The values in the following table are the mean nearest-neighbour distance and density of 17 crystals that contain aluminium. I obtained them from PBE calculations carried out in CP2K. The mean atomic mass in the table is not a result of the calculations. It follows directly from the formula.

```
crystal      structure  mean nearest-neighbour distance (Å)  density (g/cm³)  mean atomic mass (u)
GaAlN2          Pmn2_1                                1.915             4.61                 31.18
Al3Ga2InN6        P31m                                1.941             4.87                 34.94
YAl2Ga4AsN8      I-4m2                                1.975             4.91                 38.05
AlN            WC type                                2.088             3.77                 20.49
Al2InSbN2        I-4m2                                2.116             5.01                 53.09
Al3BP4           P-43m                                2.181             2.44                 26.96
AlCo2Si2         P-3m1                                2.293             5.42                 40.20
Al4AsP3             Cm                                2.395             2.66                 34.47
Al4NiCu           Cmmm                                2.478             4.03                 38.36
AlCoIrW           P4mm                                2.541            14.38                115.49
ScAl2P3          P-6m2                                2.549             3.09                 31.97
Al4NiPt2Ru        Pmmm                                2.584             9.93                 82.23
AlIn3As4            Cm                                2.586             4.93                 83.89
Al2InNi           P2/m                                2.638             5.55                 56.87
AlIn4Sb2As3         Cm                                2.655             5.09                 95.45
Zr4Al2SbP           Pm                                2.696             5.99                 71.45
La2Al8Ru        P4/mmm                                2.868             4.35                 54.07
```

No crystal here exceeds the mean nearest-neighbour distance of La2Al8Ru, which is 2.868 Å, and none falls below that of GaAlN2, which is 1.915 Å. I see a general tendency for the mean atomic mass to be higher in crystals whose mean nearest-neighbour distance is larger. ScAl2P3 has a larger mean nearest-neighbour distance than Al2InSbN2 (2.549 Å against 2.116 Å), yet its mean atomic mass is lower: 31.97 u against 53.09 u. Another case that does not fit is La2Al8Ru compared with AlCoIrW. With 2.868 Å against 2.541 Å, La2Al8Ru has the larger mean nearest-neighbour distance, and still its mean atomic mass of 54.07 u is lower than the 115.49 u I obtain for AlCoIrW. A near match in mean nearest-neighbour distance (2.549 Å for ScAl2P3, 2.586 Å for AlIn3As4) does not bring a match in mean atomic mass, which is 31.97 u and 83.89 u respectively.

Calculations of this kind do not show whether all of these crystals can be made, and some of them exist only on paper.